## Computed mean nearest-neighbour distance, minimum direct gap and density for a set of crystals of three elements

Using SIESTA at the PW91 level, we have calculated the mean nearest-neighbour distance, minimum direct gap and density of 9 crystals of three elements. The results are collected in the table below. The mean atomic mass listed in the table is obtained from the composition alone and not from the calculations.

```
crystal,mean nearest-neighbour distance (Å),minimum direct gap (eV),mean atomic mass (u),density (g/cm³)
TiC2O6 (C222),1.44,2.8,18.65,2.65
ZrSiO4 (I4_1/a),1.75,4.2,30.55,5.04
WSnO5 (I4mm),1.87,1.7,54.65,4.70
Mg3ZnS4 (P3m1),2.43,2.8,33.32,2.44
Cd6SeS5 (P3m1),2.56,0.9,76.14,4.82
BaCu2S2 (I4/mmm),2.60,0.5,65.71,5.57
ScGaSb2 (P3m1),2.76,0.4,89.55,4.47
MgCd2Te3 (P3m1),2.83,1.1,105.32,4.98
Cd4HgTe5 (R3m),2.87,0.3,128.82,5.88
```

Of the crystals considered, ZrSiO4 has the largest minimum direct gap, at 4.2 eV, whereas Cd4HgTe5 has the smallest, at 0.3 eV. The minimum direct gap and the mean atomic mass broadly move in opposite directions: where the former is larger, the latter is usually lower. One exception is MgCd2Te3 relative to BaCu2S2. The minimum direct gap is 1.1 eV for MgCd2Te3 and 0.5 eV for BaCu2S2, but the mean atomic mass of MgCd2Te3, 105.32 u, is higher than the 65.71 u of BaCu2S2.